This table collects calculated change in volume per atom and distance to the site's neighbours for 11 point defects in crystals that contain iron. All values come from PET-OMat-S calculations carried out in UPET.

```
crystal    crystal structure                      defect  change in volume (%)  mean distance to neighbours (Å)
Al2Fe                 I4/mmm  Sn-doped, cell of 27 atoms                 2.579                             2.79
FeNiPdPt                Pmmm                      25% Ge                 1.918                             2.73
Fe4PdPt3                Cmmm                    8.33% Ni                -1.130                             2.65
FeTe2                   Pnnm  Sb-doped, cell of 24 atoms                -0.341                             2.58
FeNi3             Cu3Au type  Re-doped, cell of 32 atoms                 1.225                             2.53
FeCo2Ni               P4/mmm                    12.5% Al                 0.225                             2.52
Fe9Co7                 Pm-3m                    11.1% Ru                 2.391                             2.52
Fe3Co                   R-3m                    12.5% Ni                -0.036                             2.48
FeNiB2                 I-4m2                      25% Cu                 1.155                             2.22
AlFeBi2O6                 R3  Ru-doped, cell of 40 atoms                 0.276                             2.05
BiFeO3                   R3c  Re-doped, cell of 40 atoms                 3.578                             1.93
```

Across the table, the change in volume per atom does not follow the distance to the site's neighbours in any evident way. At one end of the range stands Sn-doped Al2Fe, with a distance to the site's neighbours of 2.79 Å. At the other stands Re-doped BiFeO3, with 1.93 Å.